Computed volume per atom and elastic constant C33, crystals of space group P4/mmm

The table gives volume per atom and elastic constant C33 for 16 crystals of space group P4/mmm, calculated with PBE in the unnamed plane-wave code.

```
crystal,volume per atom (Å³),C33 (GPa)
Na4Ca2CS2,23.273,25
Li6BiAs,16.669,48
MgIn3,25.653,53
BaAl4Si3,21.644,59
CaAg2IN,20.780,87
Y2Al8Co,18.059,182
BaLaNi2O6,11.728,246
K2TaBiO6,14.146,254
CoSnPF,17.673,255
NiSnPF,17.427,267
Ba2TiSnO6,13.776,267
TiAg2MoO6,11.975,291
Ca2TaAlO6,11.849,292
Sr2ZrHfO6,14.411,322
Hf2SiC,15.899,344
Hf3NbO8,10.889,510
```

A larger volume per atom tends to go with a lower elastic constant C33, though not in every case. Hf2SiC and BaLaNi2O6 are an exception. The volume per atom of Hf2SiC, 15.899 Å³, exceeds that of BaLaNi2O6, 11.728 Å³, yet the elastic constant C33 of Hf2SiC is higher: 344 GPa against 246 GPa. Among the crystals, the 3 that contain hafnium average 392 GPa in elastic constant C33. The others average 179 GPa. The elastic constant C33 ranges from 25 GPa for Na4Ca2CS2 to 510 GPa for Hf3NbO8.